Here are 14 crystals that contain hafnium with their minimum direct gaps. These values come from PBEsol calculations run in CP2K 2026.2. The crystal structures were relaxed beforehand with PBE, not with the method used for these values. The mean atomic mass isn't a calculated result. It follows directly from the chemical formula.

<table>
<tr><th>crystal</th><th>structure</th><th>minimum direct gap (eV)</th><th>mean atomic mass (u)</th></tr>
<tr><td>HfSiO4</td><td>C2</td><td>4.922</td><td>45.10</td></tr>
<tr><td>ZrHfGe2O8</td><td>I-4</td><td>3.943</td><td>45.25</td></tr>
<tr><td>Sr3Hf2O7</td><td>I4/mmm</td><td>3.890</td><td>60.99</td></tr>
<tr><td>CaHfAl2O6</td><td>R32</td><td>3.871</td><td>36.85</td></tr>
<tr><td>ZrHfTiSiO8</td><td>I-4m2</td><td>3.596</td><td>39.47</td></tr>
<tr><td>HfTiO4</td><td>Pc</td><td>2.894</td><td>48.39</td></tr>
<tr><td>La2HfPbO6</td><td>R-3</td><td>2.677</td><td>75.95</td></tr>
<tr><td>ZrHf2TiO8</td><td>C2/m</td><td>2.384</td><td>52.01</td></tr>
<tr><td>Ca2HfTeO6</td><td>C2/m</td><td>2.370</td><td>48.22</td></tr>
<tr><td>HfSn2O6</td><td>P-3m1</td><td>2.053</td><td>56.88</td></tr>
<tr><td>HfSnO4</td><td>I4_1md</td><td>1.964</td><td>60.20</td></tr>
<tr><td>Zr3HfS8</td><td>P-43m</td><td>0.849</td><td>59.05</td></tr>
<tr><td>HfCd4SnO8</td><td>P2/m</td><td>0.719</td><td>62.49</td></tr>
<tr><td>Zr3HfSe8</td><td>P-42m</td><td>0.353</td><td>90.33</td></tr>
</table>

- Looking down the columns, crystals with a larger minimum direct gap usually show a lower mean atomic mass.
- For Sr3Hf2O7 and Ca2HfTeO6, the minimum direct gap is 3.890 eV and 2.370 eV, and the mean atomic mass is 60.99 u and 48.22 u. Here the crystal with the larger minimum direct gap has the higher mean atomic mass, against the tendency.
- The mean minimum direct gap is 1.579 eV for the 3 crystals that contain tin and 2.886 eV for all the others.
- If you sort by minimum direct gap, HfSiO4 comes out on top with 4.922 eV and Zr3HfSe8 at the bottom with 0.353 eV.